This table reports calculated maximum atomic spin moments for 10 crystals of four elements. The calculations were made with r2SCAN in GPAW. The crystal structures were relaxed beforehand with a different method, PBE. I obtained the mean atomic mass from the formula, not from the calculations.

```
crystal	structure	mean atomic mass (u)	max. spin moment of an atom (μB)
MnHgPI	P3m1	103.4	3.5
Cs6CdNiO2	P-6m2	100.1	1.0
MnCo2WP2	Pmn2_1	69.8	3.3
ZnCr4NiSe8	F-43m	68.8	2.9
CeZnCuP2	P3m1	66.2	0.8
FeCo2SnB	P4/mmm	60.6	2.3
MnZnAlCu	P4mm	52.7	3.1
Sr2ZnReO6	Fm-3m	52.3	0.8
La2MnCoO6	Fm-3m	48.8	3.0
ScMn2BiO6	R3	46.0	4.1
```

No clear trend links the mean atomic masses in the table to the maximum atomic spin moments. Averaged over the 5 crystals that contain manganese, the maximum atomic spin moment is 3.4 μB. For the rest of the table, the mean is 1.6 μB.